# Computed values for crystals that contain cobalt: densities of states near the Fermi level

The table below lists the calculated densities of states near the Fermi level of 9 crystals that contain cobalt, obtained with r2SCAN in VASP 6.6.1. The crystal structures had been relaxed beforehand with PBEsol. The mean atomic mass is included for reference. It follows from the formula and is not an outcome of the calculations.

```
crystal           mean atomic mass (u)  DOS within 0.2 eV of the Fermi level (states/eV per atom)
CoTe2 (Pnnm)                       105                                                      0.886
Co4WMo (F-43m)                      86                                                      1.002
CoNiRu2 (P3m1)                      80                                                      0.954
CsCoCuS2 (I-4m2)                    64                                                      0.625
CoNi2Cu (P3m1)                      60                                                      0.945
CoNiSnS4 (Cm)                       52                                                      0.309
Co2Si (P6_3/mmc)                    49                                                      0.737
CoNi2Si6 (Immm)                     38                                                      0.121
TiCoNiSi6 (P3m1)                    37                                                      0.226
```

Broadly, crystals with a higher density of states near the Fermi level also tend to have a higher mean atomic mass. Not every crystal follows this pattern. Compare CoNiRu2 and CoTe2, whose density of states near the Fermi level values are 0.954 states/eV per atom and 0.886 states/eV per atom, respectively. Although the density of states near the Fermi level of CoNiRu2 is higher, its mean atomic mass (80 u) is lower than that of CoTe2 (105 u). Among these crystals, Co4WMo has the highest density of states near the Fermi level at 1.002 states/eV per atom, while CoNi2Si6 has the lowest at 0.121 states/eV per atom.